## Mean nearest-neighbour distance and minimum direct gap in a set of single layers

What follows is a table of mean nearest-neighbour distance and minimum direct gap for 11 single layers, computed with PBEsol in the unnamed code.

| crystal | mean nearest-neighbour distance (Å) | minimum direct gap (eV) |
|---|---|---|
| Al6TeSe3S2 | 2.4131 | 1.9 |
| ZnGeSn2O4 | 2.0066 | 2.6 |
| MgGeSn2O4 | 2.0251 | 2.5 |
| HfSeS | 2.5900 | 0.9 |
| CdGeSn2O4 | 2.0921 | 1.4 |
| HfTe2I2 | 2.8274 | 1.1 |
| Bi2Se3 | 2.7707 | 1.2 |
| ScBiTeSe2 | 2.8197 | 0.7 |
| Ga6TeSe3S2 | 2.4246 | 2.0 |
| Sc3AsTe5Se | 2.7500 | 0.3 |
| MgCdCl4 | 2.5307 | 4.3 |

The largest mean nearest-neighbour distance in the table belongs to HfTe2I2 at 2.8274 Å, and the smallest to ZnGeSn2O4 at 2.0066 Å. By and large, the mean nearest-neighbour distance is smaller for crystals whose minimum direct gap is larger. Compare HfTe2I2 with Sc3AsTe5Se: HfTe2I2 has the larger minimum direct gap, 1.1 eV against 0.3 eV, while its mean nearest-neighbour distance of 2.8274 Å is larger than the 2.7500 Å of Sc3AsTe5Se.